## A computational survey of density and mean nearest-neighbour distance in crystals of space group Fm-3m

For 10 crystals of space group Fm-3m, the density and mean nearest-neighbour distance given below were computed with UPET at the PET-OMat-S level. Values of the mean atomic mass follow from the formula of each crystal and are not calculation results.

| crystal | density (g/cm³) | mean atomic mass (u) | mean nearest-neighbour distance (Å) |
|---|---|---|---|
| Y2AlFeO6 | 5.6 | 36 | 2.01 |
| LaAl2FeO6 | 5.4 | 34 | 2.03 |
| Rb2NiF6 | 3.6 | 38 | 2.08 |
| Ba2LiOsO6 | 6.8 | 57 | 2.14 |
| Sr2CrMoO6 | 5.5 | 42 | 2.14 |
| Sr2GaSbO6 | 6.0 | 46 | 2.16 |
| Li3Au | 5.8 | 54 | 2.72 |
| Rb2PtBr6 | 4.5 | 94 | 2.79 |
| AlAg7 | 9.3 | 98 | 2.91 |
| Cd6Mo | 8.3 | 110 | 3.01 |

Crystals with a larger mean nearest-neighbour distance tend to have a higher mean atomic mass. One departure from the trend concerns Sr2GaSbO6 and Ba2LiOsO6: the mean nearest-neighbour distance of Sr2GaSbO6 is larger (2.16 Å versus 2.14 Å), yet its mean atomic mass (46 u) is lower than that of Ba2LiOsO6 (57 u). The largest mean nearest-neighbour distance in the table, 3.01 Å, belongs to Cd6Mo, and the smallest, 2.01 Å, to Y2AlFeO6.